# Crystals that contain phosphorus: maximum zone-centre phonon frequency without LO shift, bulk modulus, Young's modulus and volume per atom

Calculated values of maximum zone-centre phonon frequency without LO shift, bulk modulus, Young's modulus and volume per atom are given for 9 crystals that contain phosphorus. The calculations used GFN1-xTB in tblite.

```
crystal           max. phonon at Γ, no LO shift (cm⁻¹)  bulk modulus (GPa)  Young's modulus (GPa)  volume per atom (Å³)
In8As3P5 (Pm)                                   342.27                  62                     57                  27.1
GaIn4As2P3 (R3m)                                359.88                  63                     58                  26.0
GaIn6P7 (R3m)                                   361.78                  69                     70                  25.9
Al6As5P (Cm)                                    402.03                  68                     77                  21.6
Al3Ga2As4P (R3m)                                407.33                  64                     79                  22.3
Al6AsP5 (Pmm2)                                  417.30                  70                     92                  21.4
Al2Ga5InP8 (Cm)                                 403.48                  71                     95                  22.5
AlGa2P3 (P3m1)                                  378.67                  69                     96                  22.1
B5P3N2 (Imm2)                                   919.90                 220                    428                   9.3
```

On the whole, the volume per atom falls as the maximum zone-centre phonon frequency without LO shift rises. Al3Ga2As4P and Al6As5P run against this: Al3Ga2As4P has the higher maximum zone-centre phonon frequency without LO shift (407.33 cm⁻¹ against 402.03 cm⁻¹), yet its volume per atom is larger, 22.3 Å³ against 21.6 Å³.